Density and mean nearest-neighbour distance of crystals that contain tellurium

For 12 crystals that contain tellurium I computed the density and mean nearest-neighbour distance using LDA as implemented in the unnamed code. The values are collected below. Mean atomic masses follow from the formulas and are given here only for comparison.

```
crystal        structure  density (g/cm³)  mean nearest-neighbour distance (Å)  mean atomic mass (u)
Pd2Te2SeS           P3m1             7.97                                2.547                 96.51
ZnCdTeSe             R3m             5.91                                2.554                 96.09
PdPt3Te5Se3           R3            10.03                                2.607                130.55
Zn3CdTe4           P-43m             5.99                                2.626                102.37
VTe2           CdI2 type             7.42                                2.640                102.05
AlCuTe2             Amm2             6.05                                2.644                 86.43
ZnCdTe2            P-4m2             6.03                                2.651                108.25
TiTe2              Fd-3m             6.58                                2.724                101.02
TaTe2               Pa-3             9.47                                2.768                145.38
HgTe         zinc blende             8.18                                2.787                164.09
NbSbTe4            P-6m2             7.38                                2.889                120.84
MgTe           NiAs type             5.05                                2.923                 75.95
```

Where the density is higher, the mean atomic mass tends to be higher too, with some exceptions. An exception I find is Pd2Te2SeS, whose density (7.97 g/cm³) is higher than that of ZnCdTe2 (6.03 g/cm³) while its mean atomic mass (96.51 u) is lower than that of ZnCdTe2 (108.25 u). The lower density of ZnCdTe2 compared with Pd2Te2SeS is explained by the room its atoms take up, 29.807 Å³ per atom against 20.113 Å³. That more than makes up for their greater mass. Another case that does not fit is PdPt3Te5Se3 compared with HgTe. The density of PdPt3Te5Se3 is higher (10.03 g/cm³ for PdPt3Te5Se3, 8.18 g/cm³ for HgTe), while its mean atomic mass is lower (130.55 u for PdPt3Te5Se3, 164.09 u for HgTe). HgTe is less dense than PdPt3Te5Se3 despite its heavier atoms, because each atom occupies more volume (33.314 Å³ against 21.620 Å³). The 3 crystals that contain cadmium have a mean density of 5.98 g/cm³, the others one of 7.57 g/cm³.